Computed density and mean nearest-neighbour distance in crystals that contain nickel

We calculated the density and mean nearest-neighbour distance of 10 crystals that contain nickel with MEAM in LAMMPS and give the results in the table. The mean atomic mass is read off the formula, so it does not depend on the calculations.

```
crystal            density (g/cm³)  mean atomic mass (u)  mean nearest-neighbour distance (Å)
TiNi3 (P6_3/mmc)               7.7                    56                                2.517
MnFe2Ni (Pmmm)                 7.9                    56                                2.488
MnFe3Ni4 (I4/mmm)              8.2                    57                                2.520
Fe6Co5Ni (Pmmm)                8.2                    57                                2.467
CoNi (P2/m)                    8.9                    59                                2.494
Co7Ni (Pmm2)                   8.9                    59                                2.495
NiCu (P3m1)                    8.9                    61                                2.509
Ni5Pd3 (Pm)                   10.1                    77                                2.547
Ni2Pt (P2/m)                  13.9                   104                                2.526
Ni2Pt (Cmmm)                  14.0                   104                                2.553
```

The mean nearest-neighbour distance ranges from 2.467 Å for Fe6Co5Ni up to 2.553 Å for Ni2Pt (Cmmm). The mean nearest-neighbour distance and the mean atomic mass tend to go together. A larger mean nearest-neighbour distance usually comes with a higher mean atomic mass. This does not hold for TiNi3 against CoNi. With 2.517 Å its mean nearest-neighbour distance is larger than the 2.494 Å of CoNi, but its mean atomic mass is lower: 56 u compared with 59 u.